# Computed electron affinity and minimum direct gap of selected films with (11-20) faces

Below are the electron affinity and minimum direct gap of 14 films with (11-20) faces, each obtained from a PBE calculation in Quantum ESPRESSO.

```
crystal	crystal structure	film	electron affinity (eV)	minimum direct gap (eV)
CsRbO(11-20)	–	8 Å, Rb at the surface	1.457	0.4
Sr4N2ClF(11-20)	–	8 Å, Cl at the surface	1.780	0.7
ScAlO3(11-20)	R3c	7.6 Å	2.865	3.7
Si5Ge(11-20)	P3m1	3.9 Å, H-capped	2.979	2.1
SrIn2SbP(11-20)	P6_3mc	4.4 Å	3.249	0.5
Al3GaPN3(11-20)	P3m1	8.2 Å	3.527	1.0
HgCdTe2(11-20)	P3m1	4.7 Å	3.543	1.8
Ga3In2As5(11-20)	R3m	8.4 Å	3.987	1.0
HgZnTe2(11-20)	P3m1	9.0 Å	4.046	1.2
AlInP2(11-20)	R3m	16.2 Å	4.110	1.5
ScAlAs2(11-20)	R-3m	7.6 Å	4.133	0.3
Cd5Te2Se2S(11-20)	R3m	8.9 Å	4.237	1.3
AlH3(11-20)	R-3c	9.0 Å	4.654	2.3
Al3Ga2As2P3(11-20)	R3m	5.9 Å	4.983	0.5
```

The largest electron affinity belongs to Al3Ga2As2P3(11-20), at 4.983 eV. The smallest electron affinity belongs to CsRbO(11-20), at 1.457 eV. Sorting by the minimum direct gap gives no recognizable order in the electron affinity. Averaged over the 3 crystals that contain arsenic, the electron affinity is 4.368 eV. Averaged over the others, it is 3.313 eV.